## Results for crystals of space group I4/mcm that contain boron: formation energy and lattice parameter a

The table lists the formation energy and lattice parameter a of 6 crystals of space group I4/mcm that contain boron, calculated with r2SCAN in GPAW 26.7.0.

| crystal | formation energy (eV/atom) | a (Å) |
|---|---|---|
| Ta2B | -0.573 | 5.80 |
| Cr2B | -0.202 | 5.11 |
| Ta5SiB2 | -0.729 | 6.22 |
| W2B | -0.267 | 5.56 |
| Mo2B | -0.327 | 5.54 |
| V5SiB2 | -0.744 | 5.77 |

Crystals with a larger lattice parameter a tend to have a lower formation energy. Compare Ta2B and V5SiB2: lattice parameter a 5.80 Å and 5.77 Å, formation energy -0.573 eV/atom and -0.744 eV/atom. Despite the larger lattice parameter a, Ta2B has the higher formation energy. In the series Cr2B 5.11 Å, Mo2B 5.54 Å, W2B 5.56 Å, one element moves down its group, and the lattice parameter a rises at each step. The lattice parameter a ranges from 5.11 Å for Cr2B to 6.22 Å for Ta5SiB2.